Density, volume per atom and minimum direct gap across a set of crystals of space group Fdd2

For 7 crystals of space group Fdd2, we calculated the density, volume per atom and minimum direct gap with r2SCAN in the unnamed code, and the results are listed in the table. One column is not a result of the calculations at all: the mean atomic mass is given by the formula.

| crystal | mean atomic mass (u) | density (g/cm³) | volume per atom (Å³) | minimum direct gap (eV) |
|---|---|---|---|---|
| Ba3P4 | 76.56 | 4.2 | 30.39 | 0.69 |
| Ag2O3 | 52.75 | 7.0 | 12.51 | 0.89 |
| Ag2S3 | 62.38 | 4.4 | 23.62 | 1.26 |
| Au2O3 | 88.39 | 11.1 | 13.25 | 1.59 |
| NaBiS2 | 74.02 | 5.1 | 24.04 | 1.60 |
| Bi2O3 | 93.19 | 8.7 | 17.79 | 2.83 |
| RbPH2O4 | 22.81 | 2.8 | 13.30 | 6.03 |

The largest minimum direct gap in the table belongs to RbPH2O4, at 6.03 eV, and the smallest to Ba3P4, at 0.69 eV. If you look for a link between volume per atom and minimum direct gap in these data, you will not find a clear one.